### Density, minimum optical phonon frequency, maximum zone-centre phonon frequency without LO shift and elastic constant C13 of crystals of four elements

The table below gives the density, minimum optical phonon frequency, maximum zone-centre phonon frequency without LO shift and elastic constant C13 of 13 crystals of four elements, calculated with SevenNet-0+D3(BJ) in SevenNet.

| crystal | structure | density (g/cm³) | min. optical phonon at Γ (cm⁻¹) | max. phonon at Γ, no LO shift (cm⁻¹) | C13 (GPa) |
|---|---|---|---|---|---|
| ZrHfGe2O8 | I-4 | 7.145 | 131.4 | 740.14 | 143 |
| KLiBi2O6 | R3 | 6.714 | 124.8 | 629.54 | 56 |
| LaYAl2O6 | P-3m1 | 4.949 | 98.7 | 870.92 | 146 |
| La2YAlO6 | R-3 | 6.199 | 86.6 | 675.15 | 81 |
| AlGaWO6 | P-42_1m | 6.774 | 86.6 | 879.42 | 145 |
| ZrCuTeO6 | P4_2nm | 5.851 | 48.0 | 734.28 | 138 |
| SbAsTe2S | R3m | 6.003 | 35.9 | 200.61 | 30 |
| Zn4TeSeS2 | P3m1 | 4.934 | 34.0 | 281.31 | 45 |
| Mg2Cd2TeSe3 | P3m1 | 4.580 | 26.1 | 298.72 | 34 |
| ScSb3Te3Se3 | R3m | 6.094 | 14.7 | 222.25 | 32 |
| GaInTeSe | P3m1 | 5.481 | 13.2 | 239.15 | 13 |
| In2Sb2Te5Se | R3m | 6.621 | 11.9 | 173.58 | 32 |
| NaLiBi2O6 | R32 | 6.960 | -185.7 | 616.68 | 65 |

At 146 GPa, the elastic constant C13 of LaYAl2O6 exceeds that of every other entry, and at 13 GPa, the elastic constant C13 of GaInTeSe is below all the rest. Taken as a whole, the table suggests that a higher maximum zone-centre phonon frequency without LO shift usually accompanies a higher elastic constant C13. In2Sb2Te5Se and GaInTeSe illustrate an exception: the elastic constant C13 of In2Sb2Te5Se (32 GPa) is higher than that of GaInTeSe (13 GPa), but the maximum zone-centre phonon frequency without LO shift of In2Sb2Te5Se (173.58 cm⁻¹) is lower than that of GaInTeSe (239.15 cm⁻¹). A mean elastic constant C13 of 111 GPa is found for the 7 crystals that contain oxygen, and one of 31 GPa for those that do not.

Where the table shows a negative frequency, the mode is in fact imaginary. This means the structure in question is not stable in its present form.